## Computed surface energy and mean nearest-neighbour distance across films with (001) faces

Calculated with PET-MAD-S 1.6 in UPET, the surface energy and mean nearest-neighbour distance of 18 films with (001) faces are collected in the table below.

```
crystal        crystal structure    film  surface energy (J/m²)  mean nearest-neighbour distance (Å)
W2MoSi6(001)                C222  13.2 Å                  1.870                               2.5067
WMo2Si6(001)                C222  19.9 Å                  1.751                               2.5269
CaZnF4(001)               I4_1/a   5.6 Å                  0.608                               1.9670
AgF(001)               rock salt   9.8 Å                  0.346                               2.4063
TiSi(001)                   Pnma  12.5 Å                  2.545                               2.4549
IrSi(001)                   Pnma   9.4 Å                  2.161                               2.3628
YGaO3(001)                  C2/m  12.0 Å                  1.693                               1.9128
Ta2NbSi6(001)               C222  13.1 Å                  2.363                               2.5616
HfN(001)               rock salt  13.5 Å                  1.430                               2.2169
RhRu2(001)                  C2/c   6.4 Å                  2.692                               2.5880
WMo2(001)                   Fmmm  20.2 Å                  2.975                               2.6972
Pd3B(001)                   Pnma   4.8 Å                  1.454                               2.0364
SnSe(001)              rock salt  17.8 Å                  0.113                               2.7391
TiSiGe(001)                 C2/c   4.3 Å                  1.669                               2.4970
PtSn4(001)                  Ccce  13.1 Å                  0.604                               2.6969
PtSi(001)                   Pnma   8.9 Å                  1.581                               2.4217
MoSi2(001)                I4/mmm  11.7 Å                  2.092                               2.5375
PtGe4(001)                P4/nbm   9.7 Å                  0.671                               2.5738
```

At the top of the surface energy range sits WMo2(001) with 2.975 J/m². At the bottom is SnSe(001) with 0.113 J/m². Mean nearest-neighbour distance and surface energy do not appear to be related in any clear way here. Averaged over the 3 crystals that contain platinum, the surface energy is 0.952 J/m², against 1.717 J/m² for the rest.